The table lists the bulk modulus and Debye temperature of 14 crystals of space group C2/m that contain oxygen. All values were calculated with r2SCAN in the unnamed code.

| crystal | bulk modulus (GPa) | elastic Debye temperature (K) |
|---|---|---|
| Mg2VO3 | 174.79 | 842 |
| TiO2 | 199.84 | 625 |
| NbO2 | 182.64 | 479 |
| MgNb2O6 | 115.62 | 478 |
| MgTa2O6 | 122.88 | 391 |
| ScIn2Cu3O6 | 142.10 | 374 |
| ZnWO3 | 173.00 | 355 |
| V2Cd2O7 | 95.49 | 351 |
| CaMg2Hg3O6 | 94.83 | 254 |
| ZnCdHgO3 | 94.92 | 248 |
| BaMg2Hg3O6 | 79.94 | 246 |
| Mg2CdHg3O6 | 101.06 | 233 |
| Ca2MgHg3O6 | 84.98 | 230 |
| Li3Ag5O4 | 52.78 | 187 |

- In most cases, a higher Debye temperature goes with a higher bulk modulus. There may be exceptions.
- An exception is MgNb2O6. Its Debye temperature is higher than that of ZnWO3, at 478 K against 355 K. Its bulk modulus is lower, though, at 115.62 GPa against 173.00 GPa.
- The highest bulk modulus belongs to TiO2, with 199.84 GPa. The lowest bulk modulus belongs to Li3Ag5O4, with 52.78 GPa.